The table lists 7 arsenic-doped crystals that contain silicon with their maximum atomic spin moment and density of states near the Fermi level. All values come from PBEsol calculations run in VASP.

| crystal | crystal structure | defect | max. spin moment of an atom (μB) | DOS within 0.4 eV of the Fermi level (states/eV per atom) |
|---|---|---|---|---|
| HfCoNiSi2 | I-4m2 | As-doped, cell of 25 atoms | 0.427 | 0.6 |
| ScVSi2S2 | P4mm | As-doped, cell of 24 atoms | 0.087 | 0.4 |
| UOs2Si2 | I4/mmm | As-doped, cell of 40 atoms | 1.477 | 1.2 |
| Fe3Si | Fm-3m | As-doped, cell of 32 atoms | 2.486 | 0.8 |
| CoPdSi | P-62m | As-doped, cell of 27 atoms | 0.587 | 0.8 |
| Fe2SiGe | P-6m2 | As-doped, cell of 36 atoms | 1.209 | 0.8 |
| ThCo2Si2 | I4/mmm | As-doped, cell of 25 atoms | 0.598 | 0.7 |

In the table, As-doped Fe3Si has the largest maximum atomic spin moment. That value is 2.486 μB. At the other end sits As-doped ScVSi2S2, with 0.087 μB. Now compare the maximum atomic spin moment with the density of states near the Fermi level. Crystals whose maximum atomic spin moment is larger mostly have a higher density of states near the Fermi level too. This is a tendency, not a strict rule. As-doped Fe3Si and As-doped UOs2Si2 break the pattern. The maximum atomic spin moment of As-doped Fe3Si is larger: 2.486 μB against 1.477 μB. But its density of states near the Fermi level is lower: 0.8 states/eV per atom against 1.2 states/eV per atom. Look at the 3 crystals that contain cobalt. On average their maximum atomic spin moment is 0.537 μB. For the rest it is 1.315 μB.